For 7 crystals with the Heusler structure that contain silver, the elastic constant C12, lattice parameter a and longitudinal speed of sound were calculated with PET-OMat-S. The calculations were performed with UPET, and the results are collected in the table.

| crystal | C12 (GPa) | a (Å) | longitudinal speed of sound (km/s) |
|---|---|---|---|
| In2NiAg | 63 | 6.6154 | 3.3 |
| TiGa2Ag | 79 | 6.4494 | 3.9 |
| MgScAg2 | 65 | 6.7605 | 4.1 |
| LiAlAg2 | 60 | 6.3376 | 4.2 |
| TiAl2Ag | 87 | 6.4001 | 5.1 |
| Al2NiAg | 118 | 6.0903 | 5.2 |
| Al2CoAg | 118 | 6.0679 | 5.3 |

- With 5.3 km/s, Al2CoAg has the highest longitudinal speed of sound of all crystals in the table, whereas the longitudinal speed of sound of In2NiAg is lowest, at 3.3 km/s.
- Where the lattice parameter a is larger, the longitudinal speed of sound is mostly lower.
- Counter to this tendency, the longitudinal speed of sound of MgScAg2 (4.1 km/s) is higher than that of In2NiAg (3.3 km/s), even though the lattice parameter a of MgScAg2 is larger (6.7605 Å vs 6.6154 Å).
- Among the crystals in the table, 4 contain aluminium. Their mean longitudinal speed of sound is 5.0 km/s, while that of the others is 3.8 km/s.